The table lists 20 crystals of three elements together with their maximum atomic spin moments, as calculated with PBE in VASP 6.6.1. All geometries come from an earlier relaxation with PBEsol. We did not calculate the mean atomic mass. It is simply worked out from the formula.

| crystal | structure | mean atomic mass (u) | max. spin moment of an atom (μB) |
|---|---|---|---|
| MnFeCo2 | Pmmm | 57.16 | 1.865 |
| CoCuAu2 | C2/m | 129.10 | 1.740 |
| TaVSe5 | I4mm | 89.54 | 0.424 |
| Mn2AlCu | Pmmm | 50.10 | 2.649 |
| Cr2HgS4 | spinel | 61.83 | 2.870 |
| SrRuO3 | Pnma | 47.34 | 1.365 |
| CoNiCu | C2/m | 60.39 | 1.646 |
| VInO3 | Pnma | 42.75 | 1.785 |
| FePd4Pt3 | I4/mmm | 133.35 | 3.309 |
| Co7Cu2Ag3 | P3m1 | 71.94 | 1.702 |
| CoPdB | Fmmm | 58.72 | 0.974 |
| MnCdSe2 | P3m1 | 81.32 | 4.306 |
| Fe4Ge7Sn | Amm2 | 70.88 | 1.275 |
| CeCuSn | P6_3/mmc | 107.46 | 0.766 |
| FeCoPt6 | P4mm | 160.66 | 3.192 |
| CoCuRu | P3m1 | 74.52 | 1.342 |
| Fe3NiB2 | Fmm2 | 41.31 | 2.033 |
| Fe2NiC | Cc | 45.60 | 1.720 |
| TiRuO4 | Pmn2_1 | 35.49 | 0.131 |
| VRuO3 | R32 | 40.00 | 1.057 |

Knowing the maximum atomic spin moment of a crystal in this table tells us little about its mean atomic mass. The 3 crystals that contain manganese have a mean maximum atomic spin moment of 2.940 μB, compared with 1.608 μB for the rest.